We start with 6 crystals that contain copper. Their Fermi velocity, volume per atom and density were calculated with optPBE-vdW in VASP 6.6.1, and the table shows the results. The mean atomic mass, by contrast, is not a result of the calculations. It can be found from the formula.

```
crystal           mean Fermi velocity (×10⁵ m/s)  volume per atom (Å³)  density (g/cm³)  mean atomic mass (u)
Cu2Pt (I4/mmm)                              7.78                 13.42             13.3                   107
InCu2Au (P4/mmm)                           11.40                 16.18             11.3                   110
Cu2Pd (I4/mmm)                              8.65                 13.31              9.7                    78
NiCu2 (I4/mmm)                              4.34                 11.68              8.8                    62
CuAuO2 (R-3m)                               3.13                 14.88              8.2                    73
SrCuO2 (P4/mmm)                             6.38                 13.69              5.6                    46
```

The Fermi velocity is highest for InCu2Au (11.40 ×10⁵ m/s) and lowest for CuAuO2 (3.13 ×10⁵ m/s). The Fermi velocity follows the mean atomic mass fairly well here. In most pairs of crystals, the one with the higher mean atomic mass also has the higher Fermi velocity. Look at CuAuO2 and SrCuO2 to see that the rule is not strict: CuAuO2 has a higher mean atomic mass (73 u against 46 u), but a lower Fermi velocity (3.13 ×10⁵ m/s against 6.38 ×10⁵ m/s).